The following table summarises calculated ionisation energy and mean nearest-neighbour distance for 7 films that contain oxygen, obtained with PBE+D3 in CP2K.

| crystal | crystal structure | film | ionisation energy (eV) | mean nearest-neighbour distance (Å) |
|---|---|---|---|---|
| LaCuSeO(100) | P4/nmm | 4.1 Å | 4.058 | 2.36 |
| MgZnO2(110) | – | 8 Å, Zn at the surface | 4.492 | 2.12 |
| ZnCd3O4(010) | C2/m | 4.9 Å | 4.925 | 2.05 |
| SnO2(001) | rutile | 9.6 Å | 6.564 | 2.03 |
| AlNO4(100) | I-4 | 9.2 Å | 7.321 | 1.42 |
| Cd2As2O7(110) | C2/m | 5.6 Å | 7.454 | 1.82 |
| GeO2(001) | P4_12_12 | 5.4 Å | 7.946 | 1.72 |

Among all entries, the largest mean nearest-neighbour distance is found for LaCuSeO(100) and the smallest mean nearest-neighbour distance for AlNO4(100), with values of 2.36 Å and 1.42 Å respectively. On the whole, the ionisation energy runs against the mean nearest-neighbour distance, with crystals of larger mean nearest-neighbour distance mostly showing a lower ionisation energy. Comparing Cd2As2O7(110) with AlNO4(100) shows a departure from the tendency: Cd2As2O7(110) has the larger mean nearest-neighbour distance (1.82 Å versus 1.42 Å) but the higher ionisation energy (7.454 eV versus 7.321 eV).